Computed values for crystals that contain oxygen: band gap on the k-point mesh and net spin moment per atom

The table below gives the band gap on the k-point mesh and net spin moment per atom of 9 crystals that contain oxygen, calculated with PBE+U in VASP 6.6.1. A gap below 0.1 eV counts as zero.

| crystal | gap on the k-point mesh (eV) | net moment per atom (μB) |
|---|---|---|
| Na4Mn7CoO16 (P2/m) | 0.50 | 0.929 |
| NiOs2O6 (R-3m) | 0.00 | 0.141 |
| RbK5Cr2O7 (Pc) | 2.24 | 0.000 |
| GdWBrO4 (P-1) | 2.82 | 1.000 |
| RbBa2V3O10 (P4/mmm) | 0.42 | 0.000 |
| BaYFe3O7 (Cmm2) | 2.78 | 0.417 |
| Cr2Ag4O5 (Fddd) | 0.00 | 0.000 |
| CaCr7O12 (Im-3) | 0.00 | 1.000 |
| CrNi2O5 (Cmcm) | 0.00 | 0.500 |

In this table the band gap on the k-point mesh and the net spin moment per atom show no clear relation. Although their band gaps on the k-point mesh are almost equal, at 2.82 eV and 2.78 eV, GdWBrO4 and BaYFe3O7 differ clearly in net spin moment per atom: 1.000 μB against 0.417 μB.